## Calculated lattice parameter c, volume per atom, bulk modulus and Young's modulus for crystals of the NiAs type

Recorded below are the lattice parameter c, volume per atom, bulk modulus and Young's modulus of 13 crystals of the NiAs type. Every value was calculated with PBEsol using VASP 6.6.1.

\begin{tabular}{lrrrr}
\hline
crystal & c (Å) & volume per atom (Å³) & bulk modulus (GPa) & Young's modulus (GPa) \\
\hline
NiSi & 4.75 & 12.446 & 181 & 133 \\
CoSi & 4.97 & 12.027 & 199 & 130 \\
FeSi & 6.96 & 10.947 & 230 & 349 \\
BeTe & 5.98 & 18.754 & 73 & 61 \\
TaC & 5.53 & 11.545 & 316 & 462 \\
ZnTe & 6.61 & 22.886 & 64 & 35 \\
MgTe & 6.81 & 25.769 & 50 & 61 \\
TiS & 6.41 & 14.288 & 154 & 256 \\
ZnSe & 6.07 & 18.536 & 82 & 34 \\
AlI & 8.58 & 31.843 & 12 & 19 \\
InN & 5.64 & 12.937 & 166 & 116 \\
PtBi & 5.48 & 22.630 & 123 & 91 \\
HgTe & 7.32 & 27.591 & 57 & 36 \\
\hline
\end{tabular}

Sorting the table by volume per atom shows the bulk modulus decreasing for the most part. The tendency fails for TaC relative to FeSi: the volume per atom is larger for TaC (11.545 Å³, as against 10.947 Å³), whereas the bulk modulus is higher (316 GPa, as against 230 GPa).